## Calculated volume per atom, band gap, lattice parameter c and density for crystals of space group Pca2_1

Here I have collected volume per atom, band gap, lattice parameter c and density for 10 crystals of space group Pca2_1. All values were calculated with r2SCAN, using VASP.

\begin{tabular}{lrrrr}
\hline
crystal & volume per atom (Å³) & band gap (eV) & c (Å) & density (g/cm³) \\
\hline
AlBN2 & 7.9 & 5.29 & 4.444 & 3.479 \\
HfO2 & 11.0 & 4.94 & 5.036 & 10.614 \\
ZrO2 & 11.4 & 4.38 & 5.100 & 5.979 \\
WMoC & 12.5 & 0.00 & 5.214 & 12.952 \\
CoAsS & 14.3 & 1.07 & 5.552 & 6.420 \\
HfS2 & 19.6 & 1.49 & 6.137 & 6.842 \\
ZrS2 & 20.2 & 1.26 & 6.177 & 4.256 \\
HfSe2 & 22.8 & 1.13 & 6.454 & 8.178 \\
PdPtTe4 & 24.6 & 0.00 & 6.648 & 9.149 \\
CdHgS2 & 25.8 & 0.68 & 6.821 & 6.063 \\
\hline
\end{tabular}

In most pairs of crystals, the one with the larger lattice parameter c has the smaller band gap. HfSe2 and WMoC go against this tendency. HfSe2 has the larger lattice parameter c (6.454 Å against 5.214 Å), yet its band gap is larger (1.13 eV against 0.00 eV). When one element is replaced by the next one down its group, the band gap goes down every time: HfO2 4.94 eV, HfS2 1.49 eV, HfSe2 1.13 eV.